We ran PBE calculations in CP2K for 18 crystals of space group Cm and report their band gaps in the following table. The geometries used here come from an earlier relaxation with r2SCAN. No calculation was needed for the mean atomic mass, which is given by the formula.

| crystal | band gap (eV) | mean atomic mass (u) |
|---|---|---|
| Y2Sc2ZrHfO10 | 4.625 | 43.6 |
| Ta2O5 | 3.135 | 63.1 |
| ZrHfTi2O8 | 2.828 | 41.1 |
| Al4GaAs5 | 1.525 | 55.2 |
| Y2TiSiO7 | 4.311 | 33.3 |
| Ga6As3P2N | 0.000 | 59.9 |
| Cd6TeSe2S3 | 0.493 | 88.0 |
| Zr2Ta3NbN3 | 0.000 | 95.6 |
| Y2HfSiO7 | 4.717 | 45.1 |
| Y2ZrSiO7 | 4.709 | 37.2 |
| NbW4MoC6 | 0.000 | 83.0 |
| In2SiGeO7 | 2.459 | 40.2 |
| AlGaSb4N6 | 0.991 | 55.6 |
| LuAlGa2O6 | 2.587 | 43.7 |
| TaNbN2 | 0.000 | 75.5 |
| Ti2TaVO8 | 0.284 | 38.0 |
| MgCd2O3 | 0.444 | 49.5 |
| AlGaO3 | 3.240 | 28.9 |

In most cases, the crystal with the larger band gap has the lower mean atomic mass. Compare Ta2O5 and Ti2TaVO8: Ta2O5 has a larger band gap, 3.135 eV against 0.284 eV, and still its mean atomic mass of 63.1 u is higher than the 38.0 u of Ti2TaVO8. Down one group (Y2TiSiO7 4.311 eV, Y2ZrSiO7 4.709 eV, Y2HfSiO7 4.717 eV), the band gap increases without exception. Band gaps calculated with PBE are usually smaller than measured ones.